We calculated the maximum atomic spin moment, density of states near the Fermi level and work function of 11 films with (100) faces that contain oxygen with PBE, using SIESTA 5.4.2, and collect the values below.

```
crystal           crystal structure                     film  max. spin moment of an atom (μB)  DOS within 0.2 eV of the Fermi level (states/eV per atom)  work function (eV)
LiLaVO4(100)                 P4/nmm                    3.8 Å                              0.90                                                      0.324                2.54
TiTaO4(100)                   I-4m2                    7.9 Å                              0.56                                                      0.388                3.60
TiNbO4(100)                 P-42_1m                    4.8 Å                              0.38                                                      0.518                4.29
TiVO4(100)                   Pmn2_1                    5.8 Å                              1.08                                                      0.237                4.48
VWO4(100)                      Cmmm                    6.6 Å                              1.39                                                      0.280                4.53
GaCoAgO3(100)                Pmn2_1                    8.0 Å                              2.73                                                      0.416                4.83
V3Mn3Se2O10(100)                  –  10 Å, Se at the surface                              3.55                                                      0.369                5.43
CrMoO4(100)                    Cmmm                    6.5 Å                              2.34                                                      0.546                5.64
VO2(100)                     rutile                    6.9 Å                              1.47                                                      0.400                5.73
V3Mn3S2O10(100)                   –   10 Å, S at the surface                              3.53                                                      0.263                5.84
VMnO4(100)                        –   10 Å, O at the surface                              3.52                                                      0.199                6.43
```

- Crystals with a larger maximum atomic spin moment mostly have a larger work function as well.
- LiLaVO4(100) and TiNbO4(100) go against this tendency. LiLaVO4(100) has the larger maximum atomic spin moment (0.90 μB against 0.38 μB), yet its work function, 2.54 eV, is smaller than that of TiNbO4(100), 4.29 eV.
- The mean maximum atomic spin moment is 3.53 μB for the 3 crystals that contain manganese and 1.36 μB for the remaining ones.